Table of formation energy, mean nearest-neighbour distance and band gap for crystals of space group Imm2

The table below lists the formation energy, mean nearest-neighbour distance and band gap of 17 crystals of space group Imm2, calculated with r2SCAN in VASP 6.6.1.

```
crystal,formation energy (eV/atom),mean nearest-neighbour distance (Å),band gap (eV)
ZrHfTiO6,-3.5349,2.1220,2.14
HfTiSn2O8,-2.7241,2.0070,2.48
YScAlN3,-1.6819,2.1574,0.96
HfTiCrN3,-1.5813,2.1205,0.00
Mg2PbTe2Se,-0.8585,2.7610,1.59
Al5AsP4,-0.7215,2.3765,1.76
AlGa2As3,-0.5125,2.4537,1.45
In2GeTe2S2,-0.2758,2.5927,0.00
AlIn2Sb3,-0.2464,2.7291,0.62
Al3Ga2Sb5,-0.2439,2.6641,1.12
GeBi2Te2Se2,-0.1498,2.7576,0.19
SiGeSn,0.1051,2.4789,0.00
Si2Sn,0.1258,2.4395,0.45
GeSnPb,0.1453,2.7181,0.00
B5Sb3As2,0.1978,2.1421,0.79
Si2SnPbC2,0.2953,2.2390,0.00
SiPb2,0.3484,2.7387,0.00
```

The highest formation energy belongs to SiPb2, and the lowest to ZrHfTiO6. A larger band gap tends to come with a lower formation energy in this table. B5Sb3As2 and HfTiCrN3 go against this: B5Sb3As2 has a band gap of 0.79 eV and HfTiCrN3 one of 0.00 eV, but the formation energy is 0.1978 eV/atom for B5Sb3As2 and −1.5813 eV/atom for HfTiCrN3, so that of B5Sb3As2 is higher. For the 3 crystals that contain hafnium, the mean formation energy is −2.6134 eV/atom, while the other crystals average −0.2480 eV/atom.